Calculated ionisation energy, surface energy and band gap for films with (010) faces that contain oxygen

We calculated ionisation energy, surface energy and band gap for 11 films with (010) faces that contain oxygen. The method was r2SCAN and the program was VASP 6.6.1. The results are collected in the table below.

```
crystal          crystal structure    film  ionisation energy (eV)  surface energy (J/m²)  band gap (eV)
Sc2HfGeO7(010)                  Cm   4.4 Å                   5.991                    1.4          3.822
Na2LiRh3O6(010)               C2/m   9.4 Å                   3.629                    2.0          0.171
NaHO(010)                   P2_1/m  11.8 Å                   4.313                    0.5          3.196
V2Mn2O7(010)                  C2/m   8.5 Å                   5.275                    0.8          0.862
Li3Al2GaO6(010)               C2/m  12.8 Å                   6.259                    2.2          4.179
NaNO2(010)                    Imm2  13.5 Å                   6.590                    0.4          2.266
ScTaO4(010)                   P2/c  11.3 Å                   7.291                    1.1          4.505
Cd2Ag3BiO6(010)               C2/m   5.1 Å                   5.148                    0.7          0.410
HfO2(010)                   Pca2_1  15.0 Å                   7.383                    2.2          4.142
KTlO(010)                     C2/m   3.6 Å                   4.287                    0.3          2.043
Nb2O5(010)                    Pmmn  19.5 Å                   6.071                    0.8          1.612
```

Most crystals with a larger band gap also have a higher ionisation energy. This is a tendency, not a strict rule. NaHO(010) and Nb2O5(010) go against this tendency. NaHO(010) has the larger band gap of the two (3.196 eV and 1.612 eV), but its ionisation energy of 4.313 eV is lower than that of Nb2O5(010), which is 6.071 eV. The largest band gap in this set belongs to ScTaO4(010), and the smallest band gap belongs to Na2LiRh3O6(010). Their values are 4.505 eV and 0.171 eV.